Calculated maximum zone-centre phonon frequency without LO shift, Young's modulus, Debye temperature and minimum optical phonon frequency of crystals of three elements

The table below lists the maximum zone-centre phonon frequency without LO shift, Young's modulus, Debye temperature and minimum optical phonon frequency of 6 crystals of three elements, all calculated with PET-OMat-S in UPET 0.3.1.

```
crystal            max. phonon at Γ, no LO shift (cm⁻¹)  Young's modulus (GPa)  elastic Debye temperature (K)  min. optical phonon at Γ (cm⁻¹)
TiCrB (P-62m)                                    605.96                  301.1                         690.96                           182.58
Co3Ni2Ru3 (Pmm2)                                 254.96                  303.6                         492.70                            74.51
NbPt2Si3 (Pmc2_1)                                391.05                  200.2                         368.45                            31.59
TaW2Mo (P4/mmm)                                  225.56                  259.2                         321.35                           141.64
Si3Sn4C (Pmm2)                                   441.01                   81.0                         292.33                            38.23
LaLuO3 (P-6m2)                                   607.11                   87.5                         285.69                            68.89
```

Of the crystals listed, TiCrB has the highest minimum optical phonon frequency, 182.58 cm⁻¹, and NbPt2Si3 the lowest, 31.59 cm⁻¹. On the whole, the Young's modulus is higher where the minimum optical phonon frequency is higher. The trend does not hold for TiCrB and Co3Ni2Ru3. With 182.58 cm⁻¹, TiCrB has the higher minimum optical phonon frequency (against 74.51 cm⁻¹ for Co3Ni2Ru3), but its Young's modulus is lower: 301.1 GPa against 303.6 GPa.